Defect formation energy and maximum shift of a host atom of point defects in crystals that contain sulfur

Listed below are the defect formation energy and maximum shift of a host atom of 14 point defects in crystals that contain sulfur. All values were obtained from PET-OMat-S+D3(BJ) calculations in UPET.

```
crystal     crystal structure                                                     defect  defect formation energy (eV)  max. shift of a host atom (Å)
Ga4Se3S                   R3m          Ga-on-Se antisite (site 2 of 3), cell of 32 atoms                         2.959                           0.20
Ga6Te2Se3S                  –          Se vacancy (site 2 of 2), sheet, cell of 35 atoms                         2.784                           0.28
Zn5CdS6                  P3m1                  S vacancy (site 2 of 6), cell of 47 atoms                         3.913                           0.63
W2SeS3                   P3m1  Se-on-W antisite (next to 3 S and 3 Se), cell of 24 atoms                         5.157                           0.16
CeZrS2O2                  R3m                               Ce vacancy, cell of 23 atoms                         6.848                           2.11
Ga3InSe3S                P3m1                           H interstitial, cell of 33 atoms                         0.813                           0.57
Zn3CdS4                  P3m1                               Cd vacancy, cell of 31 atoms                         3.276                           0.22
In2SeS                    R3m       In vacancy (next to 1 In and 3 Se), cell of 27 atoms                         2.023                           1.24
SbSI                     Pnma                         Sb-on-S antisite, cell of 24 atoms                         1.584                           0.29
PtSnS4                   P2/m                         S-on-Pt antisite, cell of 24 atoms                         2.626                           0.36
TiSn3Se4S4               P3m1                               Ti vacancy, cell of 47 atoms                         4.864                           1.13
HfSeS                      Pm                          Hf interstitial, cell of 25 atoms                        -1.490                           0.19
ZnHg2SeS2                P3m1                               Se vacancy, cell of 23 atoms                         1.073                           0.65
ReTeS                   F-43m                                S vacancy, cell of 23 atoms                         3.718                           0.04
```

Within this table, the maximum shift of a host atom cannot be inferred from the defect formation energy. The two show no clear trend.

Energies are reported for neutral defects, with atoms added or removed relative to the pure elements.